**Calculated band gaps of crystals that contain potassium**

The table below lists the band gaps of 10 crystals that contain potassium, as calculated with r2SCAN+rVV10 in VASP. The geometries were taken from an earlier relaxation carried out with r2SCAN. No calculation is needed for the mean atomic mass, which is determined by the formula of each crystal.

```
crystal	structure	mean atomic mass (u)	band gap (eV)
KAlRu2O6	Imm2	36.4	0.00
KZnBi	P4/nmm	104.5	0.00
K2Ga2TeSO2	Pmm2	51.2	0.00
KP2	cubic Laves	33.7	0.00
KHf2FeO6	Amm2	54.8	1.08
K3SbSe4	R3c	69.4	1.79
K3NbSe4	R3c	65.8	2.01
KN3	P4/mmm	20.3	4.02
KLaHf2O6	P4/mmm	63.1	4.04
KTaO3	Cmcm	53.6	4.53
```

For the crystals listed here, the band gap cannot be predicted from the mean atomic mass in any clear way.